## Calculated elastic constant C44 and lattice parameter a for crystals with the rock-salt structure

The following elastic constant C44 and lattice parameter a of 14 crystals with the rock-salt structure were calculated with UPET 0.3.1 at the PET-OMAD-S level. The formula alone fixes the mean atomic mass, so this column is not a computed result.

| crystal | C44 (GPa) | mean atomic mass (u) | a (Å) |
|---|---|---|---|
| MgO | 149 | 20.15 | 4.218 |
| MgS | 54 | 28.18 | 5.178 |
| TiP | 49 | 39.42 | 4.929 |
| RbCl | 5 | 60.46 | 6.543 |
| LiI | 15 | 66.92 | 5.898 |
| CdS | 32 | 72.23 | 5.404 |
| SrSe | 19 | 83.30 | 6.197 |
| HfC | 131 | 95.25 | 4.610 |
| CdSe | 24 | 95.69 | 5.630 |
| HfP | 32 | 104.73 | 5.184 |
| AgI | 9 | 117.39 | 5.986 |
| PbS | 12 | 119.63 | 5.905 |
| CdTe | 13 | 120.00 | 5.994 |
| SnPb | 5 | 162.95 | 6.231 |

Crystals with a larger lattice parameter a mostly have a lower elastic constant C44, though not without exception. Compare SrSe with PbS: the lattice parameter a is 6.197 Å against 5.905 Å, while the elastic constant C44 is 19 GPa against 12 GPa, so the elastic constant C44 of SrSe is higher despite its larger lattice parameter a. Along CdS 32 GPa, CdSe 24 GPa, CdTe 13 GPa, where only one element changes down its group, the elastic constant C44 falls at each step.